## Crystals of three elements: calculated band gaps

The table below collects the calculated band gaps of 8 crystals of three elements, obtained with PBE in CP2K. All structures had first been relaxed with PBEsol. Only the mean atomic mass was not calculated, since it follows directly from the formula.

| crystal | structure | band gap (eV) | mean atomic mass (u) |
|---|---|---|---|
| YNbFe4 | F-43m | 0.00 | 67.53 |
| Fe3Ni3C2 | C2 | 0.00 | 45.95 |
| YGa3N4 | Pm-3m | 0.00 | 44.26 |
| ScAlIn2 | P4/mmm | 0.00 | 75.39 |
| Si3Ge2Sn | Imm2 | 0.28 | 58.04 |
| Al3InO6 | Pm | 2.03 | 29.18 |
| ScTaO4 | P-4m2 | 2.57 | 48.32 |
| K3TeF | Pm-3m | 2.65 | 52.78 |

Within this set, knowing the band gap gives no clear indication of the mean atomic mass.